For this exercise, 6 crystals with the zinc-blende structure were calculated with PET-MAD-S 1.6 in UPET, and the table gives their lattice parameter a and elastic constant C12.

| crystal | a (Å) | C12 (GPa) |
|---|---|---|
| ZnO | 4.552 | 136 |
| NbC | 4.834 | 164 |
| ZnS | 5.391 | 61 |
| ZnSe | 5.665 | 48 |
| TaGe | 5.812 | 93 |
| ZnTe | 6.110 | 37 |

The elastic constant C12 ranges from 37 GPa for ZnTe up to 164 GPa for NbC. Crystals with a larger lattice parameter a mostly have a lower elastic constant C12. Check NbC and ZnO for yourself. NbC has the larger lattice parameter a (4.834 Å, against 4.552 Å for ZnO), yet its elastic constant C12 (164 GPa) is higher than that of ZnO (136 GPa). Consider ZnO 136 GPa, ZnS 61 GPa, ZnSe 48 GPa, ZnTe 37 GPa. Here a single element moves down its group, and the elastic constant C12 becomes smaller at each step.